Volume per atom and degree of spin polarisation near the Fermi level across crystals of space group Pm

Listed here are 8 crystals of space group Pm together with their volume per atom and degree of spin polarisation near the Fermi level, each obtained from a PBEsol calculation in VASP 6.6.1.

| crystal | volume per atom (Å³) | degree of spin polarisation (%) |
|---|---|---|
| Co2Pd5Pt | 13.7 | 55 |
| CoPtSi | 12.7 | 39 |
| FeCo6Ni | 10.5 | 69 |
| V2CoPtSi4 | 13.1 | 6 |
| Fe3NiB4 | 7.7 | 65 |
| FeNi3B4 | 7.8 | 7 |
| Co2Pd3Pt2Si | 13.5 | 57 |
| MgZnCu2O4 | 11.5 | 19 |

Plotted against each other, the volume per atom and the degree of spin polarisation near the Fermi level of these crystals scatter without a clear trend. At 69 %, the degree of spin polarisation near the Fermi level of FeCo6Ni is the highest listed, whereas that of V2CoPtSi4, at 6 %, is the lowest.